### Calculated density and mean nearest-neighbour distance for a set of crystals of three elements

This screening covered 13 crystals of three elements. Their density and mean nearest-neighbour distance were computed with PET-OMAD-S+D3(BJ) in UPET 0.3.1 and are collected in the table. Keep in mind that the mean atomic mass is taken from the formula and is not an output of the calculations.

<table>
<tr><th>crystal</th><th>structure</th><th>density (g/cm³)</th><th>mean nearest-neighbour distance (Å)</th><th>mean atomic mass (u)</th></tr>
<tr><td>Al4GaSb5</td><td>Imm2</td><td>4.7</td><td>2.63</td><td>78.6</td></tr>
<tr><td>Cu3BiS3</td><td>R-3</td><td>6.9</td><td>2.37</td><td>70.8</td></tr>
<tr><td>AlGa5N6</td><td>P3m1</td><td>5.8</td><td>1.92</td><td>38.3</td></tr>
<tr><td>Mo2TeSe3</td><td>P3m1</td><td>7.8</td><td>2.54</td><td>92.7</td></tr>
<tr><td>Mg2Zn5O7</td><td>R3m</td><td>5.0</td><td>1.96</td><td>34.8</td></tr>
<tr><td>TeSeO6</td><td>R-3</td><td>5.9</td><td>1.83</td><td>37.8</td></tr>
<tr><td>AlHO2</td><td>Pnma</td><td>3.5</td><td>1.36</td><td>15.0</td></tr>
<tr><td>Mg2SeS</td><td>R3m</td><td>2.8</td><td>2.45</td><td>39.9</td></tr>
<tr><td>ZrHfO4</td><td>Cmmm</td><td>7.5</td><td>2.07</td><td>55.6</td></tr>
<tr><td>GaCuSe2</td><td>I-42d</td><td>5.8</td><td>2.37</td><td>72.8</td></tr>
<tr><td>ZrSiTe</td><td>P4/nmm</td><td>7.0</td><td>2.75</td><td>82.3</td></tr>
<tr><td>WMoSe4</td><td>P-6m2</td><td>8.8</td><td>2.51</td><td>99.3</td></tr>
<tr><td>ZrRuN2</td><td>R-3m</td><td>9.0</td><td>2.16</td><td>55.1</td></tr>
</table>

At the two ends of the mean nearest-neighbour distance range stand ZrSiTe, at the top with 2.75 Å, and AlHO2, at the bottom with 1.36 Å. On the whole, the larger the mean nearest-neighbour distance, the higher the mean atomic mass. The trend has exceptions. Al4GaSb5 has a larger mean nearest-neighbour distance than WMoSe4 (2.63 Å against 2.51 Å), yet its mean atomic mass, 78.6 u, is lower than that of WMoSe4, 99.3 u.